## Crystals that contain hydrogen: mean nearest-neighbour distance, maximum zone-centre phonon frequency without LO shift, formation energy and minimum optical phonon frequency

Below are 10 crystals that contain hydrogen. For each, mean nearest-neighbour distance, maximum zone-centre phonon frequency without LO shift, formation energy and minimum optical phonon frequency were calculated with MACE-MPA-0, using MACE.

| crystal | structure | mean nearest-neighbour distance (Å) | max. phonon at Γ, no LO shift (cm⁻¹) | formation energy (eV/atom) | min. optical phonon at Γ (cm⁻¹) |
|---|---|---|---|---|---|
| ZrTeH2O6 | R-3 | 1.591 | 1248.98 | -1.6048 | -1358 |
| BaLaBiH8 | C2 | 2.288 | 1187.13 | -0.1695 | -731 |
| Ba8P4H2O | I4/mmm | 2.811 | 998.66 | -1.0816 | -132 |
| GaSnPbH | P3m1 | 2.190 | 1264.83 | 0.1368 | -45 |
| Mg3H2Cl4 | I4/mmm | 2.138 | 1635.96 | -1.2558 | 50 |
| Mg2GeH2O5 | Imm2 | 1.530 | 3626.03 | -2.0758 | 74 |
| Ca2MgAs2H4O10 | P-1 | 1.570 | 2978.91 | -2.0164 | 89 |
| LiCuH2 | I-42d | 1.738 | 1371.51 | -0.2302 | 104 |
| ScNbH2 | Pmmm | 1.954 | 1338.06 | -0.3395 | 123 |
| LaH2 | fluorite | 2.433 | 990.54 | -0.7147 | 836 |

Sorted by maximum zone-centre phonon frequency without LO shift, the crystals show a mostly falling mean nearest-neighbour distance. A crystal with a higher maximum zone-centre phonon frequency without LO shift usually has a smaller mean nearest-neighbour distance. Mg3H2Cl4 and ZrTeH2O6 break the trend. The maximum zone-centre phonon frequency without LO shift is higher for Mg3H2Cl4 (1635.96 cm⁻¹) than for ZrTeH2O6 (1248.98 cm⁻¹). The mean nearest-neighbour distance is larger for Mg3H2Cl4 (2.138 Å) than for ZrTeH2O6 (1.591 Å). Compare ZrTeH2O6 and GaSnPbH. The maximum zone-centre phonon frequency without LO shift is 1248.98 cm⁻¹ and 1264.83 cm⁻¹, nearly equal. The mean nearest-neighbour distance is 1.591 Å and 2.190 Å, clearly different.

Note on the table: a negative phonon frequency denotes an imaginary frequency. Such a mode indicates that this form of the structure is not stable.